## Band gaps of crystals of space group R3m that contain bromine

The rows hold 8 crystals of space group R3m that contain bromine. Their band gaps are calculated values, obtained with GLLB-SC in GPAW 26.7.0. Before these calculations, each structure was relaxed with PBE. The mean atomic masses need no calculation. The formulas fix them.

```
crystal    band gap (eV)  mean atomic mass (u)
LiCuHBr             4.53                    38
KBrO3               6.11                    33
GaCuAsBr            1.07                    72
KAgIBr              4.02                    88
CsGeBr3             2.51                    89
RbBrO3              6.35                    43
Mg2PBr              2.08                    40
Sr2IBrCl2           7.68                    75
```

The band gap ranges from 1.07 eV for GaCuAsBr to 7.68 eV for Sr2IBrCl2. Here the band gap of a crystal does not help to predict its mean atomic mass.